This table covers 7 sheets that contain tin. For each one it gives the ionisation energy and minimum direct gap. We calculated these with HSEsol, using VASP 6.6.1. The relaxation of the structures was done beforehand, with PBE+D3(BJ).

```
crystal,form,ionisation energy (eV),minimum direct gap (eV)
GeSnSe4,2 layers,6.29,0.8
SnO2,"parallel, O over a deeper O",9.64,4.1
SnSeS,2 layers,6.56,1.9
SnS2,"turned 180°, S over S",7.37,2.5
GeSn3Se8,single layer,6.43,1.1
ZrSnS4,2 layers,7.21,1.7
SnSe2,4 layers,6.42,1.5
```

The minimum direct gap is largest for SnO2, at 4.1 eV. It is smallest for GeSnSe4, at 0.8 eV. The ionisation energy and the minimum direct gap tend to rise together. A crystal with a higher ionisation energy usually has a larger minimum direct gap too.

An exception is GeSn3Se8. Its ionisation energy is higher than that of SnSe2, at 6.43 eV against 6.42 eV. Its minimum direct gap is smaller, though, at 1.1 eV against 1.5 eV. The mean minimum direct gap is 1.3 eV for the 4 crystals that contain selenium. It is 2.8 eV for the other crystals.